Computed values for point defects in crystals that contain chlorine: gap between filled and empty levels and maximum atomic spin moment

Here we turn to 8 point defects in crystals that contain chlorine, whose gap between filled and empty levels and maximum atomic spin moment were calculated with r2SCAN+D3(BJ)-ATM. All calculations were made in the unnamed code, and the table below sets out the results.

```json
[
  {"crystal": "VClO", "crystal structure": "Pmmn", "defect": "Ar interstitial, +1.5% biaxial strain in the (001) plane, cell of 25 atoms", "gap between filled and empty levels (eV)": 0.27, "max. spin moment of an atom (μB)": 1.557},
  {"crystal": "CaClF", "crystal structure": "P6_3/mmc", "defect": "Sc-doped, cell of 24 atoms", "gap between filled and empty levels (eV)": 0.84, "max. spin moment of an atom (μB)": 0.520},
  {"crystal": "K2PtCl4", "crystal structure": "P4/mmm", "defect": "Sb-doped, cell of 28 atoms", "gap between filled and empty levels (eV)": 1.16, "max. spin moment of an atom (μB)": 0.285},
  {"crystal": "AcCl3", "crystal structure": "P6_3/m", "defect": "25% Sr", "gap between filled and empty levels (eV)": 0.00, "max. spin moment of an atom (μB)": 0.109},
  {"crystal": "LiCl", "crystal structure": "rock salt", "defect": "Mg-doped, cell of 54 atoms", "gap between filled and empty levels (eV)": 0.76, "max. spin moment of an atom (μB)": 0.319},
  {"crystal": "KClO3", "crystal structure": "P2_1/m", "defect": "Se-doped, cell of 40 atoms", "gap between filled and empty levels (eV)": 1.27, "max. spin moment of an atom (μB)": 0.198},
  {"crystal": "LaClO", "crystal structure": "P4/nmm", "defect": "S-doped, cell of 48 atoms", "gap between filled and empty levels (eV)": 0.87, "max. spin moment of an atom (μB)": 0.667},
  {"crystal": "ZrPCl", "crystal structure": "P3m1", "defect": "Cl vacancy, +2.4% biaxial strain in the (0001) plane, cell of 26 atoms", "gap between filled and empty levels (eV)": 0.14, "max. spin moment of an atom (μB)": 0.069}
]
```

- The maximum atomic spin moment spans a range from 0.069 μB for the Cl vacancy in ZrPCl up to 1.557 μB for the Ar interstitial in VClO.
- The gap between filled and empty levels and the maximum atomic spin moment do not appear to be related in any clear way for these crystals.
- If we separate the 3 crystals that contain oxygen from the rest, the mean maximum atomic spin moment is 0.807 μB in the first group and 0.260 μB in the second.